All values in this table were calculated with HSE06, using the unnamed code. It covers the ionisation energy, mean nearest-neighbour distance, electron affinity and minimum direct gap of 7 films with (010) faces.

| crystal | crystal structure | film | ionisation energy (eV) | mean nearest-neighbour distance (Å) | electron affinity (eV) | minimum direct gap (eV) |
|---|---|---|---|---|---|---|
| HfO2(010) | Pnma | 8.2 Å | 8.2 | 2.06 | 2.74 | 5.65 |
| SrN6(010) | Fddd | 5.7 Å | 6.6 | 1.37 | 1.31 | 5.33 |
| ZnCd2Hg2S5(010) | Cm | 8.1 Å | 6.4 | 2.41 | 4.18 | 2.23 |
| ZnGaAgSe3(010) | Cm | 6.0 Å | 6.2 | 2.42 | 3.71 | 2.52 |
| CdSiN2(010) | Pna2_1 | 13.3 Å | 6.2 | 1.84 | 3.54 | 2.99 |
| Ag2GeTeS2(010) | Imm2 | 17.8 Å | 5.5 | 2.38 | 4.47 | 1.08 |
| Ag2SiTe3(010) | Cmc2_1 | 11.4 Å | 5.5 | 2.57 | 4.01 | 1.60 |

A mean ionisation energy of 5.7 eV was found for the 3 crystals that contain silver, compared with 6.8 eV for the remainder. Crystals with a higher ionisation energy generally had a larger minimum direct gap as well. The trend did not hold for ZnCd2Hg2S5(010) compared with CdSiN2(010). Although ZnCd2Hg2S5(010) had the higher ionisation energy (6.4 eV versus 6.2 eV), its minimum direct gap (2.23 eV) was smaller than that of CdSiN2(010) (2.99 eV).